## Calculated elastic constant C44 and formation energy for crystals that contain gallium

The table lists the elastic constant C44 and formation energy of 16 crystals that contain gallium, all calculated with PBE in VASP.

| crystal | structure | C44 (GPa) | formation energy (eV/atom) |
|---|---|---|---|
| LaYGa2O6 | P4/mmm | 94.3 | −2.52 |
| Al3GaSb2P2 | P-4m2 | 44.5 | −0.33 |
| ScAl2GaO6 | P-3m1 | 123.2 | −2.82 |
| ScAlGa2N4 | P3m1 | 52.7 | −0.94 |
| Al2GaIn2As5 | R3m | 28.1 | −0.33 |
| GaAg2Pt | F-43m | 26.3 | −0.15 |
| GaInO3 | P6_3/mmc | 87.5 | −1.71 |
| Ga7As2P5 | R3m | 42.7 | −0.39 |
| GaPb2SbO6 | P4/mmm | 57.4 | −1.34 |
| Al3Ga2InP6 | P31m | 36.4 | −0.48 |
| Ga3B2SbAs4 | R3m | 39.4 | 0.08 |
| GaIn2Sb3 | I-4m2 | 26.6 | −0.12 |
| Ga2CdTe4 | I-4 | 21.5 | −0.38 |
| ZnAlGaSe4 | I-4 | 32.4 | −0.74 |
| Sr2GaSbO6 | P4/mmm | 84.9 | −2.17 |
| Al2GaSbAs2 | P3m1 | 30.6 | −0.30 |

No crystal in the table exceeds the elastic constant C44 of ScAl2GaO6, and none falls below that of Ga2CdTe4. The table shows a tendency for the formation energy to drop as the elastic constant C44 rises. Compare Ga3B2SbAs4 and Ga2CdTe4: the elastic constant C44 is 39.4 GPa for Ga3B2SbAs4 and 21.5 GPa for Ga2CdTe4, while the formation energy is 0.08 eV/atom and −0.38 eV/atom. Against the tendency, the formation energy of Ga3B2SbAs4 is higher.